## Results for crystals of space group R3m: band gaps

Calculated values of band gaps follow for 8 crystals of space group R3m. Method: PBEsol. Program: SIESTA 5.4.2. All geometries come from a prior relaxation with r2SCAN. The mean atomic mass is not a calculated result. It follows from the formula.

```
crystal    mean atomic mass (u)  band gap (eV)
Ni4PdPt2                 104.48           0.00
TaMoSiC                   79.25           0.00
InN                       64.41           0.00
B2SbAs                    54.58           0.72
GaN                       41.87           1.88
ZnFe4NiO8                 33.96           0.00
MgZnO2                    30.42           1.78
AlN                       20.49           3.70
```

AlN 3.70 eV, GaN 1.88 eV, InN 0.00 eV: one element steps down its group, and the band gap goes down at every step. Sorting by mean atomic mass roughly reverses the order by band gap. A higher mean atomic mass mostly means a smaller band gap. An exception: B2SbAs has a higher mean atomic mass than ZnFe4NiO8 (54.58 u, 33.96 u), but a larger band gap (0.72 eV, 0.00 eV). The 3 crystals that contain nitrogen have a mean band gap of 1.86 eV. The others average 0.50 eV.